Listed below are the distance to the site's neighbours and density of states near the Fermi level of 7 point defects in crystals that contain bismuth, as calculated with PBEsol in VASP 6.6.1.

| crystal | crystal structure | defect | mean distance to neighbours (Å) | DOS within 0.4 eV of the Fermi level (states/eV per atom) |
|---|---|---|---|---|
| BaBiO3 | C2/m | 12.5% Pb | 2.2183 | 0.12 |
| CuBiTeO | P4/nmm | 25% N | 2.2728 | 0.22 |
| GaIn2BiP2 | P3m1 | 12.5% Se, −1% biaxial strain in the (0001) plane | 2.6761 | 0.19 |
| PtBi2 | P31m | In-doped, cell of 27 atoms | 2.7657 | 0.42 |
| CaHgBi | half-Heusler | Zn-doped, cell of 24 atoms | 2.9851 | 0.54 |
| MgBi | WC type | In-doped, +1% biaxial strain in the (0001) plane, cell of 36 atoms | 3.0558 | 0.52 |
| Bi | R-3m | 12.5% Pb | 3.2790 | 0.46 |

The largest distance to the site's neighbours in the table is found for Bi with 12.5% Pb (3.2790 Å), and the smallest distance to the site's neighbours for BaBiO3 with 12.5% Pb (2.2183 Å). In most cases, the density of states near the Fermi level is higher where the distance to the site's neighbours is larger. An exception to this tendency is provided by Bi with 12.5% Pb and Zn-doped CaHgBi: Bi with 12.5% Pb has the larger distance to the site's neighbours of the two (3.2790 Å against 2.9851 Å), yet its density of states near the Fermi level (0.46 states/eV per atom) is lower than that of Zn-doped CaHgBi (0.54 states/eV per atom).